Calculations with PBEsol in GPAW 26.7.0 yielded the defect formation energy and gap between filled and empty levels of 8 point defects in crystals that contain sulfur, which are listed below.

```
crystal    crystal structure                                             defect  defect formation energy (eV)  gap between filled and empty levels (eV)
Cd4TeSeS2                R3m   Se-on-S antisite (site 2 of 2), cell of 32 atoms                         0.100                                       0.0
VCu3S4                 I-42m         Cu vacancy (site 1 of 2), cell of 31 atoms                         0.965                                       0.0
AlCuS2                 I-42d                Al-on-Cu antisite, cell of 32 atoms                         2.571                                       0.0
Ge2SeS                     –  Ge vacancy (5-fold site), sheet, cell of 35 atoms                         0.969                                       0.0
HfTeS                      –                Hf vacancy, sheet, cell of 35 atoms                         4.713                                       0.2
Zn4Te3S                P-43m                Te-on-Zn antisite, cell of 32 atoms                         2.645                                       0.7
Zn4Te2SeS              P-42m                 Te-on-S antisite, cell of 32 atoms                         0.636                                       1.0
Zn5TeSeS3               Imm2   Se-on-S antisite (site 2 of 3), cell of 30 atoms                         0.307                                       1.1
```

The gap between filled and empty levels and the defect formation energy appear to be unrelated in this table.

Each defect is taken to be neutral, and the energies refer to atoms added or removed by exchange with the pure elements.